## The mean nearest-neighbour distance and density of states near the Fermi level of films with (001) faces that contain indium

The table below lists the mean nearest-neighbour distance and density of states near the Fermi level of 9 films with (001) faces that contain indium, all calculated with PBE in VASP 6.6.1.

| crystal | crystal structure | film | mean nearest-neighbour distance (Å) | DOS within 0.2 eV of the Fermi level (states/eV per atom) |
|---|---|---|---|---|
| InCuAu(001) | Cmcm | 6.8 Å | 2.7405 | 0.46 |
| InCuHg2P2(001) | – | 7 Å, Hg at the surface | 2.8271 | 0.51 |
| NaIn(001) | Fd-3m | 9.3 Å | 3.2300 | 0.54 |
| InAs(001) | rock salt | 14.4 Å | 2.8330 | 0.65 |
| InP(001) | – | 14 Å, In at the surface | 2.7342 | 0.56 |
| In(001) | – | 7 Å, In at the surface | 3.3553 | 0.56 |
| In2Au(001) | – | 14 Å, Au at the surface | 3.0379 | 0.35 |
| In5As3P2(001) | – | 14 Å, P at the surface | 2.7655 | 0.65 |
| InAg2(001) | – | 7 Å, Ag at the surface | 2.9106 | 0.31 |

No clear connection between the density of states near the Fermi level and the mean nearest-neighbour distance can be seen among these crystals.